Crystals that contain boron: elastic constant C12 and estimated Vickers hardness

Below are GFN1-xTB results for 17 crystals that contain boron. The calculations were run in tblite and give the elastic constant C12 and estimated Vickers hardness of each crystal.

```
crystal            C12 (GPa)  estimated Vickers hardness (GPa)
GaB3P4 (P-43m)            81                              11.9
B3P2N (P3m1)             128                              21.4
B4SbP3 (P-43m)            90                              17.3
B5P4N (R3m)              116                              19.5
AlB3P4 (P-43m)            82                              11.6
B4SbAs2P (R3m)            71                              17.3
B6PN5 (R3)               149                              41.3
AlB3AsP3 (P3m1)           56                              11.9
BN (zinc blende)         209                              54.3
B4PN3 (P-43m)            170                              36.3
B4SbAsP2 (R3m)            69                              17.5
Ga3BAs4 (P-43m)           52                               4.8
B4AsP3 (R3m)              73                              20.2
BN (wurtzite)            169                              54.5
InB3P4 (I-42m)            88                               9.4
B3PN2 (I-4m2)             55                              34.9
BAs (zinc blende)         92                              19.5
```

The estimated Vickers hardness generally increases with the elastic constant C12. This holds for most, though not necessarily all, of the crystals. The trend does not hold for InB3P4 and B3PN2. InB3P4 has a higher elastic constant C12 than B3PN2 (88 GPa and 55 GPa). Its estimated Vickers hardness of 9.4 GPa is still lower than the 34.9 GPa of B3PN2. The mean estimated Vickers hardness is 37.5 GPa for the 7 crystals that contain nitrogen. It is 14.1 GPa for all other crystals listed. In elastic constant C12, AlB3AsP3 and B3PN2 are almost the same, with 56 GPa and 55 GPa. In estimated Vickers hardness, they differ markedly, with 11.9 GPa and 34.9 GPa. The estimated Vickers hardness of BN (wurtzite) is the highest in this set, at 54.5 GPa. At the other end, Ga3BAs4 has an estimated Vickers hardness of 4.8 GPa.